Crystals of three elements and their minimum direct gaps

We calculated the minimum direct gaps of 10 crystals of three elements with rSCAN, using VASP 6.6.1, and the results are listed below. Before running these calculations, we relaxed all structures with PBEsol. The mean atomic mass column is not computed by the method. It is fixed by the formula of each crystal.

| crystal | mean atomic mass (u) | minimum direct gap (eV) |
|---|---|---|
| AlC2N (P222_1) | 16 | 0.91 |
| GaInP2 (Pmn2_1) | 62 | 1.51 |
| TaSbO4 (Pmn2_1) | 61 | 2.39 |
| HfPbO3 (I4/m) | 87 | 2.74 |
| Lu2Zr2O7 (Fd-3m) | 59 | 2.83 |
| CsPbI3 (Pnma) | 144 | 2.85 |
| TiSi3O8 (P-43m) | 22 | 3.20 |
| Zr3N2O3 (Cmc2_1) | 44 | 3.27 |
| Zr3HfO8 (R-3m) | 48 | 4.25 |
| LaLuO3 (P2_1/m) | 72 | 4.51 |

Among these crystals, LaLuO3 has the largest minimum direct gap (4.51 eV) and AlC2N the smallest (0.91 eV). Sorting by mean atomic mass does not bring any clear order into minimum direct gap for this set. Crystals that contain oxygen (7 of them) have a mean minimum direct gap of 3.31 eV, whereas the other crystals average 1.76 eV.